## Minimum direct gaps across crystals that contain zinc

This table covers 7 crystals that contain zinc. Its columns give the minimum direct gaps, computed with HSEsol using VASP. One point on the geometry. The structures come from an earlier relaxation with HSE06. The mean atomic mass is the exception among the columns. It follows from the formula alone.

```
crystal	structure	minimum direct gap (eV)	mean atomic mass (u)
ZnTe	wurtzite	2.064	96.5
Mg4ZnHgAs4	P3m1	0.699	66.3
ZnSiN2	Pna2_1	5.120	30.4
ZnSiAs2	I-42d	1.728	60.8
Mg2ZnCdO4	P3m1	2.165	36.3
ZnAlNO	Pca2_1	3.561	30.6
Mg2Zn2HgSe5	I-4m2	1.764	77.5
```

ZnSiN2 has the largest minimum direct gap here, 5.120 eV. Mg4ZnHgAs4 has the smallest, 0.699 eV. Now compare the mean atomic mass with the minimum direct gap. Crystals whose mean atomic mass is higher mostly have a smaller minimum direct gap. This is a tendency, not a strict rule. Not every pair follows this. For ZnTe, the mean atomic mass is 96.5 u, above the 66.3 u of Mg4ZnHgAs4. But the minimum direct gap of ZnTe is 2.064 eV, which is larger than the 0.699 eV of Mg4ZnHgAs4. Now split the table. 3 crystals contain magnesium. Their mean minimum direct gap is 1.543 eV. The others average 3.118 eV.